## The mean nearest-neighbour distance and formation energy of crystals that contain silver

Listed below are 12 crystals that contain silver with their mean nearest-neighbour distance and formation energy, each worked out in VASP with r2SCAN.

| crystal | mean nearest-neighbour distance (Å) | formation energy (eV/atom) |
|---|---|---|
| YAgS2 (P3m1) | 2.565 | -1.57 |
| NaAgO (I4/mmm) | 2.148 | -0.94 |
| ZrAlAgTe4 (I-4) | 2.677 | -0.54 |
| Li2AgBi (Cmcm) | 2.837 | -0.37 |
| CdAg2SiTe4 (Ama2) | 2.650 | -0.12 |
| In2Ag (I4/mcm) | 2.933 | -0.04 |
| Cu5AgSn6 (P-3m1) | 2.617 | 0.03 |
| In5Ag2Sn (P4mm) | 3.071 | 0.03 |
| Cu4Ag5 (I4/mmm) | 2.612 | 0.11 |
| Cu2AgRh (Heusler) | 2.598 | 0.12 |
| InAgSn (R3m) | 2.952 | 0.13 |
| Co6NiAg (P-6m2) | 2.467 | 0.16 |

Sorting by formation energy leaves the mean nearest-neighbour distance scattered without a clear pattern. The formation energy ranges from -1.57 eV/atom for YAgS2 up to 0.16 eV/atom for Co6NiAg.